**Point defects in crystals that contain gallium and their distance to the site's neighbours and substitution energy**

The table below lists distance to the site's neighbours and substitution energy for 15 point defects in crystals that contain gallium, all calculated with PET-OMat-S in UPET 0.3.1.

| crystal | crystal structure | defect | mean distance to neighbours (Å) | substitution energy (eV) |
|---|---|---|---|---|
| GaAs | zinc blende | Hg-doped, cell of 32 atoms | 2.6250 | 1.28 |
| Ga2SbP | P3m1 | Mg-doped, cell of 36 atoms | 2.6430 | -0.60 |
| AlGa2InO6 | R3 | Mg-doped, cell of 40 atoms | 2.0942 | 1.89 |
| Ga3AlN4 | P3m1 | Si-doped, cell of 32 atoms | 2.2530 | 6.92 |
| AlGa5Sb3As3 | R3 | Fe-doped, cell of 24 atoms | 2.5194 | 1.72 |
| Ga2InBiAs2 | P3m1 | Sn-doped, cell of 24 atoms | 2.7903 | -0.28 |
| Ga4CdSb4Se | R3m | Sn-doped, cell of 30 atoms | 2.6505 | 0.55 |
| Ga2PN | P3m1 | C-doped, cell of 36 atoms | 2.0495 | 1.62 |
| Al2GaInN4 | P-42m | Sn-doped, +1% biaxial strain in the (001) plane, cell of 32 atoms | 2.0906 | 1.75 |
| Zn2GaCuS4 | I-42m | Sn-doped, cell of 32 atoms | 2.5378 | 1.66 |
| Ga2In5P7 | Imm2 | Sn-doped, cell of 28 atoms | 2.5713 | 0.66 |
| ThGaIr | P-62m | Ru-doped, cell of 27 atoms | 2.9279 | 0.89 |
| Ga2InSb2As | P3m1 | Te-doped, cell of 24 atoms | 2.8705 | -0.47 |
| GaInCdSe4 | I-4 | Pb-doped, cell of 35 atoms | 2.8188 | 1.40 |
| AlGa2In3N6 | P3m1 | Cd-doped, cell of 36 atoms | 2.2096 | 1.86 |

In most cases, a crystal whose distance to the site's neighbours is larger has a lower substitution energy. Against the trend, Ru-doped ThGaIr combines a larger distance to the site's neighbours than Mg-doped Ga2SbP (2.9279 Å versus 2.6430 Å) with a higher substitution energy (0.89 eV versus -0.60 eV).

Of the crystals listed, Ru-doped ThGaIr has the largest distance to the site's neighbours, 2.9279 Å, and C-doped Ga2PN the smallest, 2.0495 Å. The 4 crystals that contain nitrogen have a mean distance to the site's neighbours of 2.1507 Å. The others average 2.6408 Å.